Table of bulk modulus and elastic constant C33 for crystals of three elements

Below are the bulk modulus and elastic constant C33 for 8 crystals of three elements. I obtained every value from PET-MAD-S 1.6 calculations run in UPET 0.3.1.

```
crystal           bulk modulus (GPa)  C33 (GPa)
W2MoN3 (P-62c)                 325.8     609.84
Zn4Sb2S (P4/mmm)                61.2     129.01
GaInS3 (R3c)                    74.7     115.07
MoSn3S8 (R-3m)                  41.0     103.78
ZnGeAs2 (I-42d)                 64.8      99.46
GeSn2Pb (P3m1)                  42.4      80.16
LiY6Al (P-6m2)                  38.6      71.05
Sr2ZnPt (R3m)                   34.1      46.53
```

Among these results, Sr2ZnPt has the lowest elastic constant C33 (46.53 GPa) and W2MoN3 the highest elastic constant C33 (609.84 GPa). I see a general tendency for a higher bulk modulus to go with a higher elastic constant C33. The trend fails for GaInS3 and Zn4Sb2S. GaInS3 leads in bulk modulus, 74.7 GPa to 61.2 GPa, and yet its elastic constant C33 of 115.07 GPa is lower than the 129.01 GPa of Zn4Sb2S.